**Calculated elastic constant C44 and shear modulus of crystals that contain phosphorus**

We calculate the elastic constant C44 and shear modulus of 16 crystals that contain phosphorus with PET-MAD-S 1.6, using UPET, and collect the values in the table below.

<table>
<tr><th>crystal</th><th>C44 (GPa)</th><th>shear modulus (GPa)</th></tr>
<tr><td>Lu4PN3 (Pm-3m)</td><td>116.95</td><td>127</td></tr>
<tr><td>Mo2SbP (P-6m2)</td><td>136.83</td><td>107</td></tr>
<tr><td>InB3P4 (P-43m)</td><td>90.63</td><td>76</td></tr>
<tr><td>Al3P2N (P3m1)</td><td>52.96</td><td>55</td></tr>
<tr><td>Al7InP8 (R3m)</td><td>39.02</td><td>44</td></tr>
<tr><td>AlGa2SbP2 (I-4m2)</td><td>53.92</td><td>41</td></tr>
<tr><td>AlGa3In2P6 (P3m1)</td><td>33.63</td><td>41</td></tr>
<tr><td>AlGa2In3P6 (P3m1)</td><td>31.75</td><td>38</td></tr>
<tr><td>Ga4Sb2AsP (P-42m)</td><td>46.81</td><td>36</td></tr>
<tr><td>Al5Sb2P3 (R3m)</td><td>32.59</td><td>36</td></tr>
<tr><td>In4AsP3 (P-43m)</td><td>38.57</td><td>28</td></tr>
<tr><td>Ga2InSb2P (I-4m2)</td><td>35.81</td><td>28</td></tr>
<tr><td>BaPd2SbP (P4mm)</td><td>24.34</td><td>24</td></tr>
<tr><td>AlIn2Sb2P (P3m1)</td><td>22.19</td><td>23</td></tr>
<tr><td>Mg2PI (P3m1)</td><td>8.72</td><td>21</td></tr>
<tr><td>GaInBiP (P3m1)</td><td>18.25</td><td>17</td></tr>
</table>

Lu4PN3 has the highest shear modulus in the table, 127 GPa, and GaInBiP has the lowest, 17 GPa. In most cases, a crystal with a higher elastic constant C44 also has a higher shear modulus. An exception is In4AsP3: its elastic constant C44 of 38.57 GPa is higher than that of AlGa2In3P6 (31.75 GPa), while its shear modulus of 28 GPa is lower than that of AlGa2In3P6 (38 GPa). Ga4Sb2AsP and AlGa3In2P6 form a further exception: Ga4Sb2AsP has the higher elastic constant C44 (46.81 GPa against 33.63 GPa), yet its shear modulus of 36 GPa is lower than the 41 GPa of AlGa3In2P6. Some of these crystals exist only on paper, and calculations of this kind do not show which of them can be made.